## On the volume per atom and density of crystals of space group P6_3/mmc

For 11 crystals of space group P6_3/mmc we list here the volume per atom and density, which were obtained from calculations with PBE+D3(BJ), carried out in VASP 6.6.1. The column of mean atomic masses is derived from the formulae and does not depend on the calculations.

| crystal | volume per atom (Å³) | mean atomic mass (u) | density (g/cm³) |
|---|---|---|---|
| Cd | 21.4 | 112.41 | 8.722 |
| Zr | 22.4 | 91.22 | 6.757 |
| Y | 31.0 | 88.91 | 4.768 |
| Rb | 85.8 | 85.47 | 1.653 |
| GaSe | 24.6 | 74.35 | 5.017 |
| Ga | 18.0 | 69.72 | 6.429 |
| Fe | 11.7 | 55.84 | 7.927 |
| Ca | 40.2 | 40.08 | 1.654 |
| Ti2AlN | 12.8 | 34.18 | 4.448 |
| Na | 34.1 | 22.99 | 1.121 |
| Li | 18.3 | 6.94 | 0.629 |

Comparing the mean atomic mass with the density, one finds that the two mostly rise together, a higher mean atomic mass going with a higher density in most of the table. The tendency does not hold everywhere. Compared with Fe, Y has the higher mean atomic mass (88.91 u against 55.84 u) but a density that is lower, 4.768 g/cm³ against 7.927 g/cm³. That Y is less dense than Fe despite its heavier atoms follows from the room those atoms occupy. The volume per atom is 31.0 Å³ for Y, compared with 11.7 Å³ for Fe, and because density equals mean atomic mass over volume per atom, this is the whole reason.